Below you'll find work function and surface energy for 9 films that contain germanium. These are calculated values (r2SCAN, run in GPAW 26.7.0).

<table>
<tr><th>crystal</th><th>crystal structure</th><th>film</th><th>work function (eV)</th><th>surface energy (J/m²)</th></tr>
<tr><td>LaIrGe3(100)</td><td>I4mm</td><td>8.8 Å</td><td>4.181</td><td>1.07</td></tr>
<tr><td>PtIrGe2(100)</td><td>Pmn2_1</td><td>3.7 Å</td><td>4.928</td><td>1.14</td></tr>
<tr><td>IrGe(001)</td><td>Pnma</td><td>6.3 Å</td><td>4.840</td><td>1.61</td></tr>
<tr><td>NiGe(010)</td><td>Pnma</td><td>6.9 Å</td><td>4.688</td><td>1.62</td></tr>
<tr><td>TiGe2(001)</td><td>Fddd</td><td>8.7 Å</td><td>4.168</td><td>1.67</td></tr>
<tr><td>NbGe2(11-20)</td><td>P6_222</td><td>5.8 Å</td><td>4.176</td><td>1.77</td></tr>
<tr><td>PtIrSiGe(010)</td><td>Pmn2_1</td><td>11.0 Å</td><td>4.860</td><td>2.08</td></tr>
<tr><td>Hf2Ge(101)</td><td>I4/mcm</td><td>8.2 Å</td><td>3.564</td><td>2.13</td></tr>
<tr><td>WSiGe(100)</td><td>I4mm</td><td>6.5 Å</td><td>4.934</td><td>2.49</td></tr>
</table>

The work function ranges from 3.564 eV for Hf2Ge(101) up to 4.934 eV for WSiGe(100). There's no clear trend linking the surface energy to the work function among these crystals. Compare LaIrGe3(100) (work function 4.181 eV, surface energy 1.07 J/m²) with TiGe2(001) (work function 4.168 eV, surface energy 1.67 J/m²): close in the first, clearly apart in the second.